### Results for point defects in crystals that contain carbon: change in volume per atom and distance to the site's neighbours

Below are 9 point defects in crystals that contain carbon. Their change in volume per atom and distance to the site's neighbours come from calculations with r2SCAN, run in GPAW 26.7.0.

```
crystal     crystal structure                                                             defect  change in volume (%)  mean distance to neighbours (Å)
LiC6                   P6/mmm                                                            8.33% B                   4.4                             1.50
Na2PdC2                 P-3m1                                          P-doped, cell of 30 atoms                   3.9                             1.59
SiC                  wurtzite                                          V-doped, cell of 36 atoms                   1.0                             1.97
HfSiC2                   P3m1                                                              25% N                  -1.2                             1.99
Si4Ge2SnC3               P3m1                                                             25% Ga                   2.8                             2.08
V2CN                   P4/mmm                                                              25% B                   1.1                             2.13
SnC                    P6_3mc                                                              25% N                   1.0                             2.18
Hf2VC3                   P2/m                                                             25% Sc                  -0.3                             2.35
YC2                      Immm  Hf-doped, +1% biaxial strain in the (100) plane, cell of 24 atoms                  -1.8                             2.53
```

Sorting the rows by change in volume per atom reveals a pattern. Crystals whose change in volume per atom is larger tend to have a distance to the site's neighbours that is smaller, though not in every case. SnC with 25% N and HfSiC2 with 25% N go against this tendency. SnC with 25% N has the larger change in volume per atom of the two (1.0 % and -1.2 %), but its distance to the site's neighbours of 2.18 Å is larger than that of HfSiC2 with 25% N, which is 1.99 Å. Of all the crystals here, Hf-doped YC2 has the largest distance to the site's neighbours, with 2.53 Å. The smallest distance to the site's neighbours is found for LiC6 with 8.33% B, with 1.50 Å.